# Computed volume per atom and density of states near the Fermi level in crystals of two elements

This table summarizes calculated values of volume per atom and density of states near the Fermi level for 13 crystals of two elements. Each value comes from LDA, as implemented in Quantum ESPRESSO.

```
crystal             volume per atom (Å³)  DOS within 0.2 eV of the Fermi level (states/eV per atom)
TiFe (CsCl type)                  12.013                                                        0.3
TaSi (I-4m2)                      16.071                                                        0.5
WP (Pnma)                         14.069                                                        0.4
InSi (zinc blende)                26.274                                                        0.6
Al3Ni2 (P-3m1)                    13.110                                                        0.3
ScAg2 (I4/mmm)                    17.347                                                        0.4
TcSi (P2_13)                      13.013                                                        0.7
TaIr3 (Cu3Au type)                14.341                                                        0.4
NiPt (R-3m)                       12.662                                                        1.5
FeSn (P6/mmm)                     16.441                                                        1.0
SnP (zinc blende)                 27.869                                                        1.0
FeO (rock salt)                    9.211                                                        0.7
NbS2 (R-3m)                       18.520                                                        0.5
```

The volume per atom ranges from 9.211 Å³ for FeO to 27.869 Å³ for SnP. There is no evident connection here between the density of states near the Fermi level and the volume per atom. The mean volume per atom is 12.555 Å³ among the 3 crystals that contain iron and 17.328 Å³ among the remaining ones.